Table of maximum gap near the Fermi level and change in volume per atom for gallium-doped crystals

For 14 gallium-doped crystals, the table gives the maximum gap near the Fermi level and change in volume per atom as calculated with PBE in the unnamed plane-wave code.

| crystal | crystal structure | defect | max. gap near the Fermi level (eV) | change in volume (%) |
|---|---|---|---|---|
| MgHfSi2O7 | C2 | Ga-doped, cell of 33 atoms | 4.7 | 1.774 |
| Mg2HfSiO6 | R3 | Ga-doped, cell of 40 atoms | 4.6 | -1.062 |
| Mg2SiGeO6 | R3 | Ga-doped, cell of 40 atoms | 4.1 | 2.143 |
| CdSnF6 | R-3 | Ga-doped, +3% biaxial strain in the (0001) plane, cell of 32 atoms | 3.8 | -1.229 |
| MgGeO3 | R-3 | Ga-doped, cell of 40 atoms | 3.1 | 1.470 |
| MgCdS2 | P3m1 | Ga-doped, cell of 36 atoms | 1.7 | -0.200 |
| SiSn3C4 | P-43m | Ga-doped, cell of 32 atoms | 1.7 | -1.415 |
| ZnSnO3 | C2/m | Ga-doped, cell of 30 atoms | 1.4 | 1.627 |
| MgZnSe2 | R3m | Ga-doped, cell of 28 atoms | 1.2 | 1.690 |
| Zn2GeSnN4 | Pc | Ga-doped, cell of 32 atoms | 0.7 | 0.235 |
| Al3In2As5 | C2 | Ga-doped, cell of 30 atoms | 0.7 | 0.100 |
| VCr2AlO6 | R3 | Ga-doped, cell of 40 atoms | 0.6 | 0.867 |
| AlInAs2 | Ima2 | Ga-doped, cell of 32 atoms | 0.3 | 0.115 |
| ZnCdSeS | P3m1 | Ga-doped, cell of 36 atoms | 0.3 | 1.248 |

Taking the 4 crystals that contain silicon as a group, their mean maximum gap near the Fermi level is 3.8 eV, against 1.4 eV for all others. Knowing the change in volume per atom of a crystal here says little about its maximum gap near the Fermi level.